# Crystals of space group R3, band gaps

Computed with LDA (SIESTA): band gaps for 15 crystals of space group R3. The mean atomic mass is not a computed result, it follows from the formula. The band gaps here are from LDA, which typically gives values smaller than measured.

```json
[
  {"crystal": "Al3GaO6", "mean atomic mass (u)": 24.7, "band gap (eV)": 5.0},
  {"crystal": "YScAl2O6", "mean atomic mass (u)": 28.4, "band gap (eV)": 4.4},
  {"crystal": "KLi3Nb4O12", "mean atomic mass (u)": 31.2, "band gap (eV)": 2.8},
  {"crystal": "KLiNb2O6", "mean atomic mass (u)": 32.8, "band gap (eV)": 2.6},
  {"crystal": "Y2ScAlO6", "mean atomic mass (u)": 34.6, "band gap (eV)": 4.5},
  {"crystal": "Al3Ga3WO12", "mean atomic mass (u)": 35.0, "band gap (eV)": 3.0},
  {"crystal": "Sc2GaInO6", "mean atomic mass (u)": 37.0, "band gap (eV)": 3.3},
  {"crystal": "Mg2ZrHfO6", "mean atomic mass (u)": 41.4, "band gap (eV)": 4.7},
  {"crystal": "Sc2GaInS6", "mean atomic mass (u)": 46.7, "band gap (eV)": 0.8},
  {"crystal": "TaNbH2S6", "mean atomic mass (u)": 46.8, "band gap (eV)": 0.0},
  {"crystal": "Co6NiPtSi8", "mean atomic mass (u)": 52.0, "band gap (eV)": 0.0},
  {"crystal": "Mg6TeSe5", "mean atomic mass (u)": 55.7, "band gap (eV)": 2.3},
  {"crystal": "Ru4Si3Ge", "mean atomic mass (u)": 70.1, "band gap (eV)": 0.2},
  {"crystal": "Sc2GaInSe6", "mean atomic mass (u)": 74.8, "band gap (eV)": 0.2},
  {"crystal": "InBSb2", "mean atomic mass (u)": 92.3, "band gap (eV)": 0.0}
]
```

Sc2GaInO6 3.3 eV, Sc2GaInS6 0.8 eV, Sc2GaInSe6 0.2 eV: the band gap decreases at each step down the group. A higher mean atomic mass usually goes with a smaller band gap.

An exception: Mg2ZrHfO6 has a higher mean atomic mass than KLi3Nb4O12 (41.4 u, 31.2 u), and still its band gap is larger (4.7 eV, 2.8 eV). The band gap averages 3.8 eV over the 8 crystals that contain oxygen and 0.5 eV over the rest.